A table of formation energy and minimum direct gap for crystals of three elements

Here are 13 crystals of three elements, each with its formation energy and minimum direct gap as calculated with r2SCAN in VASP 6.6.1.

```json
[
  {"crystal": "AlIn6As7", "structure": "Cm", "formation energy (eV/atom)": -0.42, "minimum direct gap (eV)": 0.4},
  {"crystal": "ZnSnN2", "structure": "P2_1/c", "formation energy (eV/atom)": -0.05, "minimum direct gap (eV)": 0.5},
  {"crystal": "Pb5Te4Se", "structure": "I4/mmm", "formation energy (eV/atom)": -0.53, "minimum direct gap (eV)": 0.8},
  {"crystal": "Ga2SeS2", "structure": "Imm2", "formation energy (eV/atom)": -0.77, "minimum direct gap (eV)": 1.3},
  {"crystal": "ScInS2", "structure": "R-3m", "formation energy (eV/atom)": -1.51, "minimum direct gap (eV)": 1.6},
  {"crystal": "AlIn2N3", "structure": "P-3m1", "formation energy (eV/atom)": -0.33, "minimum direct gap (eV)": 1.7},
  {"crystal": "YAl2N3", "structure": "C2/c", "formation energy (eV/atom)": -1.40, "minimum direct gap (eV)": 2.6},
  {"crystal": "TiNF", "structure": "half-Heusler", "formation energy (eV/atom)": -2.13, "minimum direct gap (eV)": 2.6},
  {"crystal": "Mg5ZnTe6", "structure": "P31m", "formation energy (eV/atom)": -0.97, "minimum direct gap (eV)": 2.8},
  {"crystal": "YNbO4", "structure": "Cmmm", "formation energy (eV/atom)": -3.35, "minimum direct gap (eV)": 2.9},
  {"crystal": "GaHO2", "structure": "Pnnm", "formation energy (eV/atom)": -1.72, "minimum direct gap (eV)": 4.2},
  {"crystal": "CsBrO3", "structure": "R3m", "formation energy (eV/atom)": -0.76, "minimum direct gap (eV)": 4.5},
  {"crystal": "CaZnF4", "structure": "I4_1/a", "formation energy (eV/atom)": -3.42, "minimum direct gap (eV)": 6.0}
]
```

The minimum direct gap is largest for CaZnF4 (6.0 eV) and smallest for AlIn6As7 (0.4 eV). Where the formation energy is higher, the minimum direct gap is usually smaller. CsBrO3 and TiNF go against this. CsBrO3 has the higher formation energy (−0.76 eV/atom against −2.13 eV/atom), yet its minimum direct gap is larger (4.5 eV against 2.6 eV). Ga2SeS2 and CsBrO3 have nearly the same formation energy (−0.77 eV/atom and −0.76 eV/atom) but clearly different minimum direct gap (1.3 eV and 4.5 eV). Averaged over the 3 crystals that contain oxygen, the minimum direct gap is 3.9 eV. For the others it is 2.0 eV.